The table lists the elastic constant C13, volume per atom, Poisson's ratio and elastic constant C11 of 7 crystals of three elements, as calculated with PET-OMat-S in UPET.

| crystal | structure | C13 (GPa) | volume per atom (Å³) | Poisson's ratio | C11 (GPa) |
|---|---|---|---|---|---|
| MnCoPt6 | P4/mmm | 168.05 | 14.897 | 0.3354 | 268.96 |
| NbZnNi2 | P4/mmm | 137.84 | 13.226 | 0.3137 | 253.69 |
| TaNbN2 | P4/mmm | 134.91 | 10.925 | 0.3947 | 377.37 |
| InPt5Pb | P4/mmm | 122.34 | 18.613 | 0.3568 | 190.53 |
| ZrAl2Cu | P4/nmm | 70.15 | 16.749 | 0.2748 | 152.22 |
| GePb4C3 | P-4m2 | 49.79 | 22.424 | 0.2955 | 109.89 |
| Cs5Sr2Bi3 | I4/mmm | 7.26 | 53.067 | 0.2635 | 21.89 |

A Poisson's ratio of 0.3947 is calculated for TaNbN2, the highest value in the table. The lowest, 0.2635, belongs to Cs5Sr2Bi3. A tendency is seen for the elastic constant C11 to be higher in crystals whose Poisson's ratio is higher. This does not hold for InPt5Pb and MnCoPt6. The Poisson's ratio of InPt5Pb is higher, 0.3568 against 0.3354, while its elastic constant C11 is lower, 190.53 GPa against 268.96 GPa.